### Computed maximum gap near the Fermi level, distance to the site's neighbours and maximum atomic spin moment of selected point defects in crystals that contain nitrogen

The maximum gap near the Fermi level, distance to the site's neighbours and maximum atomic spin moment in this table were calculated for 6 point defects in crystals that contain nitrogen with r2SCAN+rVV10. The calculations were run in the unnamed plane-wave code.

| crystal | crystal structure | defect | max. gap near the Fermi level (eV) | mean distance to neighbours (Å) | max. spin moment of an atom (μB) |
|---|---|---|---|---|---|
| AlN | zinc blende | Sb-doped, cell of 54 atoms | 2.90 | 2.1889 | 0.00 |
| GaN | zinc blende | 12.5% Cr | 0.82 | 1.9486 | 2.49 |
| MnCN2 | R-3m | Ge-doped, cell of 32 atoms | 0.68 | 1.7809 | 4.36 |
| CuCSN | R3m | Al-doped, cell of 52 atoms | 0.99 | 1.7254 | 0.46 |
| BN | P-6m2 | 3.12% C | 3.24 | 1.5070 | 0.23 |
| Ge3N4 | P6_3/m | 4.17% Ni | 0.96 | 1.8592 | 1.85 |

Crystals with a larger maximum gap near the Fermi level mostly have a smaller maximum atomic spin moment. BN with 3.12% C goes against this trend. Its maximum gap near the Fermi level is larger than that of Sb-doped AlN, 3.24 eV against 2.90 eV. Yet its maximum atomic spin moment is larger, 0.23 μB against 0.00 μB. Among these crystals, BN with 3.12% C has the largest maximum gap near the Fermi level, at 3.24 eV, and Ge-doped MnCN2 the smallest, at 0.68 eV.